**Calculated mean nearest-neighbour distance and density of states near the Fermi level of films that contain gold**

Each row of the table is one of 6 films that contain gold. The columns give the mean nearest-neighbour distance and density of states near the Fermi level. These are results of PW91 calculations in SIESTA.

```
crystal	crystal structure	film	mean nearest-neighbour distance (Å)	DOS within 0.2 eV of the Fermi level (states/eV per atom)
AgAu(110)	P4/mmm	6.2 Å	2.9046	0.37
Sc3Ag4Au2(001)	–	14 Å, Au at the surface	2.8739	0.73
Li2NiAuO4(100)	I-4m2	6.5 Å	1.9956	0.35
CoAuSi2(010)	Pmn2_1	11.0 Å	2.3559	0.38
CuAu3Sn4(100)	C2/m	5.5 Å	2.7185	0.46
Ag3Au2(111)	–	12 Å, Au at the surface	2.8666	0.29
```

The largest mean nearest-neighbour distance in the table belongs to AgAu(110), at 2.9046 Å. The smallest belongs to Li2NiAuO4(100), at 1.9956 Å. Sort the crystals by density of states near the Fermi level. The mean nearest-neighbour distance then follows no clear trend.